Computed maximum shift of a host atom and maximum gap near the Fermi level for zinc vacancies in crystals that contain tellurium

All entries in the table come from PBE calculations in VASP and give the maximum shift of a host atom and maximum gap near the Fermi level of 12 zinc vacancies in crystals that contain tellurium.

```json
[
  {"crystal": "Zn4TeSeS2", "crystal structure": "Pm", "defect": "Zn vacancy (site 2 of 4), cell of 31 atoms", "max. shift of a host atom (Å)": 0.328, "max. gap near the Fermi level (eV)": 1.252},
  {"crystal": "Zn2CdTe3", "crystal structure": "P3m1", "defect": "Zn vacancy (site 2 of 2), cell of 23 atoms", "max. shift of a host atom (Å)": 0.322, "max. gap near the Fermi level (eV)": 0.865},
  {"crystal": "Zn5TeC2", "crystal structure": "P-62m", "defect": "Zn vacancy (site 2 of 2), −2% biaxial strain in the (0001) plane, cell of 23 atoms", "max. shift of a host atom (Å)": 0.319, "max. gap near the Fermi level (eV)": 0.402},
  {"crystal": "ZnCd3Te4", "crystal structure": "P3m1", "defect": "Zn vacancy, cell of 31 atoms", "max. shift of a host atom (Å)": 0.310, "max. gap near the Fermi level (eV)": 0.739},
  {"crystal": "MgZnTe2", "crystal structure": "P3m1", "defect": "Zn vacancy (site 2 of 2), cell of 31 atoms", "max. shift of a host atom (Å)": 0.295, "max. gap near the Fermi level (eV)": 1.301},
  {"crystal": "Zn4Te2SeS", "crystal structure": "P3m1", "defect": "Zn vacancy (next to 3 S and 1 Te), cell of 31 atoms", "max. shift of a host atom (Å)": 0.266, "max. gap near the Fermi level (eV)": 1.119},
  {"crystal": "ZnCdTe2", "crystal structure": "R3m", "defect": "Zn vacancy, cell of 27 atoms", "max. shift of a host atom (Å)": 0.256, "max. gap near the Fermi level (eV)": 0.896},
  {"crystal": "Zn3TeSeS", "crystal structure": "P3m1", "defect": "Zn vacancy (next to 3 Se and 1 Te), +0.75% biaxial strain in the (0001) plane, cell of 23 atoms", "max. shift of a host atom (Å)": 0.236, "max. gap near the Fermi level (eV)": 0.890},
  {"crystal": "Zn4Te3Se", "crystal structure": "R3m", "defect": "Zn vacancy (site 4 of 4), cell of 31 atoms", "max. shift of a host atom (Å)": 0.222, "max. gap near the Fermi level (eV)": 0.556},
  {"crystal": "Zn2Cd2Te3Se", "crystal structure": "Pmm2", "defect": "Zn vacancy, cell of 31 atoms", "max. shift of a host atom (Å)": 0.194, "max. gap near the Fermi level (eV)": 0.755},
  {"crystal": "ZnTe", "crystal structure": "I-4m2", "defect": "Zn vacancy, −1% biaxial strain in the (001) plane, cell of 31 atoms", "max. shift of a host atom (Å)": 0.185, "max. gap near the Fermi level (eV)": 1.151},
  {"crystal": "Zn2BeTeS2", "crystal structure": "Imm2", "defect": "Zn vacancy (next to 4 S), cell of 29 atoms", "max. shift of a host atom (Å)": 0.140, "max. gap near the Fermi level (eV)": 1.711}
]
```

The largest maximum shift of a host atom in the table belongs to the Zn vacancy in Zn4TeSeS2 (0.328 Å), the smallest maximum shift of a host atom to the Zn vacancy in Zn2BeTeS2 (0.140 Å). The values of maximum shift of a host atom scatter without a clear dependence on maximum gap near the Fermi level.